For this exercise, 7 films with (100) faces that contain phosphorus were calculated with HSE06@PBE in GPAW, and the table gives their ionisation energy, electron affinity and band gap. These calculations start from structures that had already been relaxed with LDA.

```
crystal       crystal structure   film  ionisation energy (eV)  electron affinity (eV)  band gap (eV)
Ga3AsP2(100)              I-4m2  5.8 Å                    5.57                     4.8           0.80
B3PN2(100)                 Imm2  4.1 Å                    6.45                     5.6           0.81
GaAlP2(100)               P-4m2  5.8 Å                    6.00                     4.9           1.08
Al3As2P(100)              I-4m2  9.9 Å                    5.84                     4.4           1.46
In3AsP2(100)               Imm2  8.3 Å                    5.47                     3.6           1.84
GaIn2P3(100)               Imm2  8.0 Å                    5.66                     3.7           1.95
Al3AsP2(100)               Imm2  3.9 Å                    6.39                     3.4           3.00
```

Looking down the band gap column, the largest value belongs to Al3AsP2(100) (3.00 eV) and the smallest to Ga3AsP2(100) (0.80 eV). Here the band gap and the electron affinity tend to move in opposite directions. Check B3PN2(100) and Ga3AsP2(100) for yourself. B3PN2(100) has the larger band gap (0.81 eV, against 0.80 eV for Ga3AsP2(100)), yet its electron affinity (5.6 eV) is larger than that of Ga3AsP2(100) (4.8 eV).